Using GPAW 26.7.0 and r2SCAN+D3(BJ), we calculated the elastic constant C12 and density of 11 crystals of two elements, and the table that follows lists them for each crystal.

```
crystal,structure,C12 (GPa),density (g/cm³)
PBr3,P6_3,4,3.36
CsCl,rock salt,4,3.34
RbCl,rock salt,5,2.86
KCl,rock salt,5,2.07
Rb2Se,antifluorite,11,3.26
NaH,rock salt,12,1.49
AuBr,P4_2/ncm,21,8.30
ZrSe2,CdI2 type,24,5.43
Li3Ge,Fm-3m,29,2.68
HgSe,zinc blende,48,7.91
AlP,wurtzite,64,2.37
```

Averaged over the 3 crystals that contain chlorine, the elastic constant C12 comes to 5 GPa, compared with 27 GPa for the rest of the table. For this set of crystals, the density neither rises nor falls in any recognisable way with the elastic constant C12.